What follows is a table of 10 films that contain aluminium, each given with its electron affinity and band gap. None of these figures was measured: they come from calculations with rev-vdW-DF2, carried out in CP2K. The atomic positions and cell shapes come from a prior relaxation at the r2SCAN level.

```
crystal          crystal structure    film  electron affinity (eV)  band gap (eV)
Al4GaSb5(100)                 Imm2   8.7 Å                   4.130           0.78
ScAl5N6(010)                  C2/m  13.2 Å                   3.839           0.99
AlInTl2Se4(100)              I-42m   8.0 Å                   4.992           0.99
AlBN2(11-20)                   R3m   4.3 Å                   3.873           1.12
Sc3AlN4(11-20)                R-3m   6.2 Å                   2.792           1.15
AlGa3PN3(010)                   Cm   8.3 Å                   4.068           1.19
Al2GaAsP2(010)                Imm2   7.8 Å                   4.381           1.25
AlInO3(10-10)             P6_3/mmc   8.5 Å                   4.540           1.33
AlAs(10-10)               wurtzite  13.9 Å                   3.964           1.52
GaAlN2(010)                     Cm   4.7 Å                   4.012           1.57
```

In this table, the band gap and the electron affinity show no clear relation to each other. The spread in band gap is bounded by Al4GaSb5(100), at 0.78 eV, and GaAlN2(010), at 1.57 eV.